Minimum direct gap, ionisation energy and electron affinity of films with (100) faces: calculated values

This table holds calculated minimum direct gap, ionisation energy and electron affinity for 15 films with (100) faces. The calculations used HSE06@PBE and were run in GPAW. I took the structures from an earlier relaxation with PBEsol.

| crystal | crystal structure | film | minimum direct gap (eV) | ionisation energy (eV) | electron affinity (eV) |
|---|---|---|---|---|---|
| RbC2N3(100) | Pbcm | 8.6 Å | 5.7 | 7.02 | 1.36 |
| LiBiTeSe(100) | Pmn2_1 | 4.4 Å | 1.8 | 5.19 | 3.38 |
| Al4GaP5(100) | Imm2 | 3.9 Å | 3.0 | 6.45 | 3.51 |
| SiO2(100) | – | 10 Å, O at the surface | 6.6 | 9.98 | 3.40 |
| ZnO(100) | P4_2/mnm | 5.5 Å | 3.2 | 6.96 | 3.73 |
| RbAuO2(100) | Cmcm | 7.1 Å | 2.9 | 4.90 | 2.26 |
| MgZnO2(100) | Pmn2_1 | 4.9 Å | 4.0 | 7.13 | 3.15 |
| Al2GaN3(100) | Cmc2_1 | 14.1 Å | 4.1 | 6.79 | 2.72 |
| MgTa2O6(100) | P4_2/mnm | 7.1 Å | 5.2 | 9.23 | 4.05 |
| NaInTeSe(100) | C2/m | 12.0 Å | 2.4 | 6.21 | 3.81 |
| NaLaCd4P4(100) | P2/m | 14.0 Å | 1.6 | 4.58 | 2.95 |
| CsCNO(100) | Pnma | 11.7 Å | 5.7 | 6.79 | 1.12 |
| Zn2GeSn2O8(100) | C2/m | 10.4 Å | 3.8 | 8.61 | 5.01 |
| HfSiO4(100) | Pmn2_1 | 7.5 Å | 5.2 | 7.43 | 2.27 |
| GaIn2P3(100) | Imm2 | 6.1 Å | 1.6 | 5.66 | 4.47 |

Crystals with a larger minimum direct gap mostly have a higher ionisation energy as well. The tendency does not hold for CsCNO(100) and Zn2GeSn2O8(100). With 5.7 eV against 3.8 eV, CsCNO(100) has the larger minimum direct gap, but its ionisation energy, 6.79 eV, is lower than that of Zn2GeSn2O8(100), 8.61 eV. Averaged over the 3 crystals that contain phosphorus, the minimum direct gap is 2.1 eV. For the rest it is 4.2 eV.